**Crystals with the rock-salt structure: lattice parameter a and minimum direct gap**

The table gives calculated values of the lattice parameter a and minimum direct gap for 9 crystals with the rock-salt structure. The calculations were done in VASP 6.6.1 with rSCAN. The mean atomic mass is included for comparison. It is found from the formula rather than from the calculations.

```
crystal  mean atomic mass (u)  a (Å)  minimum direct gap (eV)
LiF                        13   3.96                   10.671
CaO                        28   4.80                    4.568
CaSe                       60   5.94                    3.424
MgSe                       52   5.46                    3.383
SrSe                       83   6.27                    3.200
BaS                        85   6.44                    2.631
BaSe                      108   6.64                    2.558
BaTe                      132   7.09                    2.296
PbSe                      143   6.16                    0.630
```

Among these crystals, the lattice parameter a is largest for BaTe (7.09 Å) and smallest for LiF (3.96 Å). The mean atomic mass and the lattice parameter a seem to follow each other: in most cases, a crystal with a higher mean atomic mass also has a larger lattice parameter a. An exception is PbSe: its mean atomic mass is higher than that of BaS (143 u against 85 u), yet its lattice parameter a is smaller (6.16 Å against 6.44 Å). For BaS 6.44 Å, BaSe 6.64 Å, BaTe 7.09 Å, where only one element is replaced by the next one down its group, the lattice parameter a goes up with each step.